**Calculated minimum direct gap, effective electron mass and effective hole mass of crystals that contain hydrogen**

Calculated values of the minimum direct gap, effective electron mass and effective hole mass are presented for 8 crystals that contain hydrogen. The calculations were carried out with GPAW at the PBEsol+D3(BJ) level. Prior to these calculations, all structures were relaxed using PBEsol.

```
crystal	minimum direct gap (eV)	electron mass (mₑ)	hole mass (mₑ)
SrCaH4 (Pmn2_1)	3.5	0.9	2.38
BaCaH4 (Pmn2_1)	2.9	1.1	1.07
CaH2 (Pnma)	3.6	0.7	1.64
AgHS (Pmc2_1)	1.2	0.3	0.58
BaH2 (Pnma)	3.1	0.6	1.07
LiHS (Pmc2_1)	3.3	0.5	0.91
NaLiH4N2 (Fdd2)	2.2	0.4	1.16
SrH2 (Pnma)	3.7	0.6	2.49
```

In broad terms, the effective hole mass tends to be larger where the minimum direct gap is larger. One exception is LiHS relative to NaLiH4N2. The minimum direct gap is 3.3 eV for LiHS and 2.2 eV for NaLiH4N2, but the effective hole mass of LiHS, 0.91 mₑ, is smaller than the 1.16 mₑ of NaLiH4N2.

The largest minimum direct gap in the table belongs to SrH2 (3.7 eV), and the smallest to AgHS (1.2 eV). Along the series CaH2 3.6 eV, SrH2 3.7 eV, BaH2 3.1 eV, in which a single element is replaced by the one below it in its group, the minimum direct gap does not change monotonically.